Here are the calculated static permittivity and band gap for 6 crystals of space group Pmm2, obtained with PBE in VASP.

| crystal | static relative permittivity | band gap (eV) |
|---|---|---|
| Al3AsP2 | 10.79 | 1.30 |
| SrTi2PbO6 | 25.61 | 2.21 |
| Al2InP3 | 11.56 | 1.54 |
| KLiTa2O6 | 50.50 | 2.17 |
| MgZn3S4 | 8.70 | 2.27 |
| BC2N | 7.00 | 1.68 |

KLiTa2O6 has the highest static permittivity in the table (50.50). The lowest static permittivity belongs to BC2N (7.00). In this table the band gap and the static permittivity show no clear relation.